## Crystals of space group Cmce: band gap and mean nearest-neighbour distance

The table below lists the band gap and mean nearest-neighbour distance of 7 crystals of space group Cmce, which we calculate with PBE in GPAW. The column for mean atomic mass comes from the formula alone and not from the calculations.

```
crystal	band gap (eV)	mean nearest-neighbour distance (Å)	mean atomic mass (u)
SnBi	0.0	3.22	164
Na2LiGaAs2	0.7	2.75	45
MgHfO3	3.3	2.08	50
K2SnTe3	1.0	3.06	97
Bi	0.0	3.33	209
Ba3AlAs3	0.7	2.88	95
Ga	0.0	2.54	70
```

- The mean nearest-neighbour distance is largest for Bi, at 3.33 Å, and smallest for MgHfO3, at 2.08 Å.
- The table shows a general tendency for the mean atomic mass to increase along with the mean nearest-neighbour distance, although not in every case.
- Na2LiGaAs2 and MgHfO3 go against this tendency: Na2LiGaAs2 has the larger mean nearest-neighbour distance (2.75 Å against 2.08 Å), yet its mean atomic mass is lower (45 u against 50 u).